# Computed effective hole mass and minimum direct gap for a set of crystals that contain gallium

The table lists the effective hole mass and minimum direct gap of 11 crystals that contain gallium, calculated with PBEsol in VASP 6.6.1.

```json
[
  {"crystal": "Al4GaIn7N12 (P3m1)", "hole mass (mₑ)": 0.21, "minimum direct gap (eV)": 0.457},
  {"crystal": "AlGa2As3 (P-4m2)", "hole mass (mₑ)": 0.12, "minimum direct gap (eV)": 0.754},
  {"crystal": "Ga2In3P5 (Imm2)", "hole mass (mₑ)": 0.15, "minimum direct gap (eV)": 0.855},
  {"crystal": "Ga3P2N (Cc)", "hole mass (mₑ)": 0.27, "minimum direct gap (eV)": 1.073},
  {"crystal": "Ga2AsP (Cmm2)", "hole mass (mₑ)": 0.15, "minimum direct gap (eV)": 1.075},
  {"crystal": "Y6AlGaN8 (P3m1)", "hole mass (mₑ)": 0.47, "minimum direct gap (eV)": 1.099},
  {"crystal": "YGaIn2N4 (I-4)", "hole mass (mₑ)": 2.55, "minimum direct gap (eV)": 1.248},
  {"crystal": "Al3GaP4 (Cc)", "hole mass (mₑ)": 0.30, "minimum direct gap (eV)": 1.458},
  {"crystal": "CaGaAsO (P6_3mc)", "hole mass (mₑ)": 0.21, "minimum direct gap (eV)": 1.612},
  {"crystal": "Sr3Ga2O6 (I4/mmm)", "hole mass (mₑ)": 1.07, "minimum direct gap (eV)": 1.974},
  {"crystal": "Ga4Cl7 (R-3m)", "hole mass (mₑ)": 2.61, "minimum direct gap (eV)": 2.986}
]
```

Ga4Cl7 shows the largest effective hole mass of the set, 2.61 mₑ, and AlGa2As3 the smallest, 0.12 mₑ. A larger minimum direct gap generally goes with a larger effective hole mass.

An exception is CaGaAsO. With a larger minimum direct gap than Y6AlGaN8 (1.612 eV and 1.099 eV), it has the smaller effective hole mass (0.21 mₑ and 0.47 mₑ). Crystals that contain phosphorus, 4 in number, show a mean effective hole mass of 0.22 mₑ, while the others show 1.03 mₑ.

Not all of these crystals need be attainable in practice. Calculations of this type cannot decide that, and some exist only on paper.